Calculated band gaps of crystals that contain sulfur

I calculated the band gaps of 9 crystals that contain sulfur with r2SCAN+D3(BJ), using the unnamed code, and the values are collected below. The crystal structures had been relaxed with PBEsol before these calculations. Unlike the other columns, the mean atomic mass follows directly from the formula.

| crystal | mean atomic mass (u) | band gap (eV) |
|---|---|---|
| CdSbS2Br (C2/m) | 75.64 | 2.0 |
| MgZn4S5 (R3m) | 44.61 | 2.9 |
| Zn5Se2S3 (C2) | 58.10 | 2.4 |
| Ag4Sb4Se7S (R3m) | 93.96 | 0.0 |
| Na2Ag2Sb4Se7S (Cm) | 83.35 | 0.2 |
| CaZrS3 (Pnma) | 45.50 | 0.8 |
| Na3AgSb4Se7S (Cm) | 78.05 | 0.5 |
| HfTi3S8 (Cm) | 48.21 | 0.4 |
| Na4Sb4Se7S (R3m) | 72.74 | 1.0 |

Of all entries, MgZn4S5 shows the largest band gap, at 2.9 eV, while the smallest band gap belongs to Ag4Sb4Se7S, at 0.0 eV. Crystals with a larger band gap mostly have a lower mean atomic mass. This does not hold for CdSbS2Br and HfTi3S8. With 2.0 eV against 0.4 eV, CdSbS2Br has the larger band gap, yet its mean atomic mass is higher: 75.64 u against 48.21 u. Zn5Se2S3 and CaZrS3 are a further exception: Zn5Se2S3 has the larger band gap (2.4 eV against 0.8 eV), yet its mean atomic mass is higher than that of CaZrS3 (58.10 u against 45.50 u). The 3 crystals that contain silver have a mean band gap of 0.2 eV, the others one of 1.6 eV.